Listed here are 12 films with (11-20) faces together with their work function and density of states near the Fermi level, each obtained from an AM05 calculation in SIESTA. The calculations start from structures that had been relaxed beforehand with PBEsol.

```
crystal         crystal structure                    film  work function (eV)  DOS within 0.2 eV of the Fermi level (states/eV per atom)
ZrWC2(11-20)                P-6m2                   7.6 Å                 3.0                                                       0.49
TaNbN(11-20)                 P3m1                   7.7 Å                 3.0                                                       0.60
ZrNbN2(11-20)               P-6m2                   4.6 Å                 3.1                                                       0.74
GePb(11-20)                  P3m1                   5.8 Å                 3.7                                                       0.25
CoCu(11-20)                  R-3m                   8.6 Å                 4.3                                                       1.06
Ta2AsP(11-20)               P-6m2                   5.0 Å                 4.3                                                       0.55
NiPt(11-20)               WC type                   6.7 Å                 4.6                                                       1.71
Si3Ge2C(11-20)               P3m1                   5.5 Å                 4.7                                                       0.41
CrAgTe2(11-20)              P-3m1                   8.3 Å                 4.7                                                       0.34
NiAs(11-20)                     –  7 Å, Ni at the surface                 4.8                                                       0.61
SnGeSiC(11-20)               P3m1                   5.6 Å                 4.8                                                       0.35
CoNiAs2(11-20)                  –  7 Å, Co at the surface                 4.9                                                       0.60
```

A similar density of states near the Fermi level does not mean a similar work function here: TaNbN(11-20) and NiAs(11-20) have densities of states near the Fermi level of 0.60 states/eV per atom and 0.61 states/eV per atom, but work functions of 3.0 eV and 4.8 eV. No clear connection between the density of states near the Fermi level and the work function can be seen among these crystals. The 3 crystals that contain nickel have a mean work function of 4.8 eV, and the others one of 4.0 eV.